Calculated minimum direct gap and effective hole mass of crystals of three elements

Using LAK in VASP, I worked out the minimum direct gap and effective hole mass for 7 crystals of three elements, and these calculated values make up the table below. The mean atomic mass in the table is not a calculated result, as it follows directly from the chemical formula.

```
crystal	structure	minimum direct gap (eV)	mean atomic mass (u)	hole mass (mₑ)
Si3Ge5Sn2	I-4m2	0.5	68.5	0.097
AlGa3Sb4	Cm	0.4	90.4	0.080
In2BP3	I-4m2	0.9	55.6	0.230
Al2SbAs	R3m	1.0	62.7	0.227
SiSnC2	R3m	2.8	42.7	0.409
TiAlAu	half-Heusler	1.1	90.6	1.494
BaTiSe3	P3m1	0.8	84.4	0.878
```

The effective hole mass ranges from 0.080 mₑ for AlGa3Sb4 up to 1.494 mₑ for TiAlAu. Broadly speaking, the minimum direct gap and the effective hole mass rise together, though there are some exceptions. One exception concerns Al2SbAs and BaTiSe3. The minimum direct gap is larger for Al2SbAs (1.0 eV) than for BaTiSe3 (0.8 eV), while the effective hole mass of Al2SbAs, at 0.227 mₑ, is smaller than that of BaTiSe3, at 0.878 mₑ.